### Electron affinity, minimum direct gap and ionisation energy of films that contain magnesium

This table holds electron affinity, minimum direct gap and ionisation energy for 8 films that contain magnesium. The values come from TPSS calculations in VASP 6.6.1. All calculations use structures relaxed earlier with PBE.

```json
[
  {"crystal": "MgF2(001)", "crystal structure": "rutile", "film": "10.8 Å", "electron affinity (eV)": 1.6, "minimum direct gap (eV)": 6.34, "ionisation energy (eV)": 7.90},
  {"crystal": "MgTi2O5(001)", "crystal structure": "Cmcm", "film": "10.1 Å", "electron affinity (eV)": 3.8, "minimum direct gap (eV)": 2.69, "ionisation energy (eV)": 6.12},
  {"crystal": "MgZnO2(11-20)", "crystal structure": "P3m1", "film": "9.9 Å", "electron affinity (eV)": 3.6, "minimum direct gap (eV)": 2.15, "ionisation energy (eV)": 5.74},
  {"crystal": "Mg5TeSe3S(100)", "crystal structure": "Imm2", "film": "6.4 Å", "electron affinity (eV)": 3.2, "minimum direct gap (eV)": 2.22, "ionisation energy (eV)": 5.38},
  {"crystal": "MgO(10-10)", "crystal structure": "wurtzite", "film": "11.5 Å", "electron affinity (eV)": 2.4, "minimum direct gap (eV)": 3.10, "ionisation energy (eV)": 5.37},
  {"crystal": "MgSiN2(110)", "crystal structure": "I-42d", "film": "9.8 Å", "electron affinity (eV)": 2.6, "minimum direct gap (eV)": 2.87, "ionisation energy (eV)": 5.30},
  {"crystal": "Mg2PCl(11-20)", "crystal structure": "P3m1", "film": "5.9 Å", "electron affinity (eV)": 3.6, "minimum direct gap (eV)": 1.37, "ionisation energy (eV)": 4.94},
  {"crystal": "MgSiO3(0001)", "crystal structure": "R-3", "film": "4.6 Å", "electron affinity (eV)": 1.0, "minimum direct gap (eV)": 3.59, "ionisation energy (eV)": 4.46}
]
```

The largest minimum direct gap belongs to MgF2(001), the smallest to Mg2PCl(11-20). Where the electron affinity is larger, the minimum direct gap is mostly smaller. Compare MgTi2O5(001) and MgZnO2(11-20): the electron affinity is 3.8 eV against 3.6 eV, the minimum direct gap 2.69 eV against 2.15 eV, so MgTi2O5(001) combines a larger electron affinity with a minimum direct gap that is larger.